## Point defects in crystals that contain oxygen: defect formation energy and maximum gap near the Fermi level

What follows are the calculated defect formation energy and maximum gap near the Fermi level of 21 point defects in crystals that contain oxygen. The method was PBEsol, and the program was CP2K 2026.2.

```
crystal     crystal structure                                                                   defect  defect formation energy (eV)  max. gap near the Fermi level (eV)
SiO2                       P1                                O vacancy (site 1 of 8), cell of 23 atoms                           1.3                                 4.8
SiGeO4                 C222_1                                      Si-on-Ge antisite, cell of 24 atoms                          -3.5                                 4.4
ZrHf3O8                 I-42m                        Zr-on-Hf antisite (site 1 of 2), cell of 24 atoms                           0.5                                 4.4
Li2SiO3                Cmc2_1                                O vacancy (4-fold site), cell of 35 atoms                           5.6                                 3.9
Zr3HfO8                  Pmm2                               Zr vacancy (site 1 of 2), cell of 23 atoms                          17.1                                 3.8
LaAlO3                   Cmcm                               Al vacancy (site 1 of 2), cell of 29 atoms                          11.7                                 3.8
LaOF                   P4/nmm                                              O vacancy, cell of 23 atoms                           6.9                                 3.5
ScGa2InO6                  R3                                      Sc-on-In antisite, cell of 40 atoms                          -5.2                                 3.0
Mg2Al3InO8               R-3m                                             Al vacancy, cell of 27 atoms                          11.8                                 2.8
ZrHf2TiO8                  Pm                      O vacancy (next to 1 Hf and 2 Zr), cell of 23 atoms                           5.9                                 2.7
La2SeO2                  C2/m    La vacancy, +1% biaxial strain in the (10-10) plane, cell of 29 atoms                          10.4                                 2.7
MgZnO2                   R-3m                                      Mg-on-Zn antisite, cell of 64 atoms                          -2.8                                 2.5
HfO2                   P2_1/c                                O vacancy (4-fold site), cell of 23 atoms                           1.0                                 2.2
Hf2SiSnO8                Immm                                      Sn-on-Hf antisite, cell of 36 atoms                           6.7                                 2.1
HfSnO4                   Cmmm                                      Sn-on-Hf antisite, cell of 24 atoms                           6.7                                 2.0
LaCuSO                 P4/nmm  H interstitial, +1% biaxial strain in the (001) plane, cell of 33 atoms                           2.1                                 1.5
CdSb2O6                 P-31m                                         H interstitial, cell of 28 atoms                          -0.3                                 1.3
ZnCdSiO4           I2_12_12_1                                        Si interstitial, cell of 29 atoms                           2.9                                 1.1
ZnWO4                    P2/c                                         W interstitial, cell of 25 atoms                           3.8                                 1.1
NbAlPb2O6              P4/mmm                                             Pb vacancy, cell of 29 atoms                           4.3                                 1.0
SnPbO3       cubic perovskite                                             Pb vacancy, cell of 39 atoms                           4.2                                 0.8
```

Sorting the crystals by defect formation energy does not sort them by maximum gap near the Fermi level in any recognisable way. Crystals that contain zinc number 3 here. They have a mean maximum gap near the Fermi level of 1.6 eV, while the others have one of 2.8 eV.